### Work function, energy above the bulk and mean nearest-neighbour distance of sheets that contain iodine: calculated values

The table below lists the work function, energy above the bulk and mean nearest-neighbour distance of 8 sheets that contain iodine. All values were calculated with PBE+D3(BJ) in VASP.

| crystal | form | work function (eV) | energy above the bulk (J/m²) | mean nearest-neighbour distance (Å) |
|---|---|---|---|---|
| ScPd5I2 | single layer | 4.5 | 0.62 | 2.7500 |
| TaIN | single layer | 3.5 | 0.66 | 2.3621 |
| Ce2TeI2 | single layer | 3.8 | 0.27 | 3.1483 |
| GeBi2I2 | single layer | 4.7 | 0.26 | 3.0602 |
| Sr2CuI2O2 | 2 layers | 6.0 | 0.33 | 2.5647 |
| TiIN | 2 layers | 5.3 | 0.33 | 2.2729 |
| GaCuI4 | single layer | 5.0 | 0.26 | 2.8016 |
| La2TeI2 | single layer | 3.8 | 0.26 | 3.1962 |

A larger mean nearest-neighbour distance is, for the most part, accompanied by a lower energy above the bulk. A counterexample is provided by Ce2TeI2 and GaCuI4. With a mean nearest-neighbour distance of 3.1483 Å, Ce2TeI2 exceeds the 2.8016 Å of GaCuI4 in this respect, yet its energy above the bulk is higher: 0.27 J/m², as opposed to 0.26 J/m² for GaCuI4.